I calculated the minimum direct gap, ionisation energy and electron affinity of 9 films that contain oxygen with HSE06 in VASP, and the results are in the table below. Before these calculations, the structures had been relaxed with PBE.

\begin{tabular}{lrrrrr}
\hline
crystal & crystal structure & film & minimum direct gap (eV) & ionisation energy (eV) & electron affinity (eV) \\
\hline
La2TeO2(101) & I4/mmm & 7.9 Å & 2.09 & 3.2 & 1.09 \\
Ba2TiO4(001) & I4/mmm & 6.7 Å & 3.22 & 4.2 & 1.01 \\
Cu2O(111) & Pn-3m & 5.0 Å & 2.01 & 6.1 & 4.10 \\
MgO(001) & rock salt & 10.6 Å & 4.94 & 6.4 & 1.43 \\
AlInCdO4(11-20) & R3m & 5.0 Å & 2.24 & 6.5 & 4.32 \\
MgZn2CdO4(11-20) & P3m1 & 8.4 Å & 2.72 & 6.8 & 4.09 \\
HfO2(001) & I4\_1/amd & 10.6 Å & 5.23 & 6.9 & 1.83 \\
LaBO3(010) & P2\_1/m & 5.1 Å & 5.30 & 7.6 & 2.38 \\
TiO2(10-11) & P3\_121 & 7.8 Å & 5.03 & 8.9 & 4.05 \\
\hline
\end{tabular}

Of all the crystals here, LaBO3(010) has the largest minimum direct gap (5.30 eV), while Cu2O(111) has the smallest (2.01 eV). There is a general tendency for the minimum direct gap and the ionisation energy to rise together, though not in every case. Ba2TiO4(001) and AlInCdO4(11-20) go against this. The minimum direct gap of Ba2TiO4(001) is larger (3.22 eV against 2.24 eV), but its ionisation energy is lower than that of AlInCdO4(11-20) (4.2 eV against 6.5 eV).